Calculated formation energy, density, mean nearest-neighbour distance and density of states near the Fermi level for crystals of space group P-6m2

The table holds the formation energy, density, mean nearest-neighbour distance and density of states near the Fermi level of 15 crystals of space group P-6m2. All values are my own calculations with rev-vdW-DF2, run in VASP.

```
crystal,formation energy (eV/atom),density (g/cm³),mean nearest-neighbour distance (Å),DOS within 0.2 eV of the Fermi level (states/eV per atom)
RuBPN,0.33,4.6,1.86,0.541
InCdH2N,0.72,5.1,2.22,0.331
ZnGa2GeO6,-1.64,5.6,1.89,0.076
HgSiPN,1.18,5.8,2.19,0.899
BeAg2SiC2,0.60,6.0,2.06,0.275
TiMoTe2Se2,-0.57,6.6,2.66,0.448
WMoP2Cl2,-0.09,6.6,2.51,0.703
ZrReTe2S2,-0.44,7.3,2.68,0.965
NbMoTe4,-0.34,7.5,2.77,0.572
TaFeSe4,-0.52,7.5,2.51,0.709
HfMoPb2S4,-0.93,7.5,2.57,0.491
TaMoSe4,-0.73,7.7,2.57,0.437
TaMoTe4,-0.27,8.4,2.77,0.560
HfWTe4,-0.32,8.8,2.81,0.301
MoBiI,0.28,9.3,2.85,1.187
```

Crystals with a larger mean nearest-neighbour distance mostly have a higher density as well, though not without exceptions. Compare TiMoTe2Se2 with TaFeSe4: the first has the larger mean nearest-neighbour distance (2.66 Å against 2.51 Å) and still the lower density (6.6 g/cm³ against 7.5 g/cm³).